**Films with (010) faces that contain silicon: density of states near the Fermi level and work function**

For 13 films with (010) faces that contain silicon, the table gives the density of states near the Fermi level and work function as PBEsol calculations in GPAW yield them.

| crystal | crystal structure | film | DOS within 0.2 eV of the Fermi level (states/eV per atom) | work function (eV) |
|---|---|---|---|---|
| HfTiSi2(010) | Pmn2_1 | 6.6 Å | 0.52 | 2.943 |
| TiSi(010) | – | 12 Å, Ti at the surface | 0.70 | 3.665 |
| HfTaSi(010) | Pnma | 3.6 Å | 0.77 | 3.743 |
| TiVSi2(010) | Cmmm | 6.3 Å | 0.80 | 3.924 |
| NiPdSiGe(010) | Pmc2_1 | 11.8 Å | 0.45 | 4.346 |
| ZrTiNiSi3(010) | Amm2 | 5.6 Å | 1.04 | 4.393 |
| Ti5Al12Co5Si8(010) | – | 10 Å, Si at the surface | 0.63 | 4.486 |
| WSiGe(010) | Pmmn | 12.0 Å | 0.63 | 4.517 |
| TiNiSi(010) | Pnma | 3.6 Å | 0.89 | 4.532 |
| Ti2NiPtSi2(010) | P2_1/m | 3.7 Å | 0.78 | 4.558 |
| CoNi2IrSi4(010) | – | 12 Å, Ir at the surface | 0.44 | 4.660 |
| PtIrSiGe(010) | P2_1/m | 5.4 Å | 0.48 | 4.789 |
| Co4SiGe3(010) | Cm | 5.5 Å | 0.97 | 4.822 |

ZrTiNiSi3(010) has the highest density of states near the Fermi level in the table, 1.04 states/eV per atom, and CoNi2IrSi4(010) the lowest, 0.44 states/eV per atom. We find no clear connection between the density of states near the Fermi level and the work function among these crystals. The density of states near the Fermi level hardly separates HfTaSi(010) from Ti2NiPtSi2(010), at 0.77 states/eV per atom and 0.78 states/eV per atom, while the work function does, at 3.743 eV and 4.558 eV.